### Crystals of space group Pbcn that contain oxygen: calculated density, band gap and volume per atom

The table below lists the density, band gap and volume per atom of 6 crystals of space group Pbcn that contain oxygen, all calculated with PBEsol in the unnamed plane-wave code.

```
crystal  density (g/cm³)  band gap (eV)  volume per atom (Å³)
ZnS2O5             3.488           3.34                12.466
ZnSe2O5            4.717           3.06                13.348
ZnTe2O5            5.750           2.30                14.461
GeO2               6.274           1.90                 9.231
WO3                7.035           1.39                13.681
PbO2               9.652           0.00                13.717
```

Of all the crystals listed, ZnS2O5 has the largest band gap (3.34 eV) and PbO2 the smallest (0.00 eV). The ranking by band gap is the precise reverse of the ranking by density for every crystal in the table. Along ZnS2O5 3.34 eV, ZnSe2O5 3.06 eV, ZnTe2O5 2.30 eV, with only one element changing down its group, the band gap goes down each time.

Measured band gaps are usually larger than those calculated with PBEsol.